# Density and lattice parameter a of crystals of space group I-42d that contain selenium from calculation

For 12 crystals of space group I-42d that contain selenium, the density and lattice parameter a were calculated with PBE using CP2K and are given below. Unlike the other columns, the mean atomic mass requires no calculation beyond the formula.

```
crystal  mean atomic mass (u)  density (g/cm³)   a (Å)
LiGaSe2                 58.65              4.0  5.9194
SiSe2                   62.01              3.7  5.9557
AlCuSe2                 62.12              4.6  5.6763
LiInSe2                 69.93              4.3  6.0459
GaCuSe2                 72.80              5.3  5.7044
GeSe2                   76.86              4.3  6.0374
MnCdSe2                 81.32              4.9  6.0444
ZrSe2                   83.06              3.9  6.2034
InCuSe2                 84.08              5.4  5.8919
SnSe2                   92.22              4.4  6.2474
InAgSe2                 95.16              5.4  6.2275
HfSe2                  112.14              5.3  6.1954
```

Among these crystals, the lattice parameter a is largest for SnSe2, at 6.2474 Å, and smallest for AlCuSe2, at 5.6763 Å. Crystals with a higher mean atomic mass mostly have a larger lattice parameter a as well.

The tendency fails for InCuSe2 and LiInSe2. Although InCuSe2 has the higher mean atomic mass, 84.08 u against 69.93 u, its lattice parameter a of 5.8919 Å is smaller than the 6.0459 Å of LiInSe2. The series AlCuSe2 5.6763 Å, GaCuSe2 5.7044 Å, InCuSe2 5.8919 Å differs in one element only, taken down its group, and the lattice parameter a increases throughout. The mean lattice parameter a is 5.7575 Å for the 3 crystals that contain copper and 6.0974 Å for all others.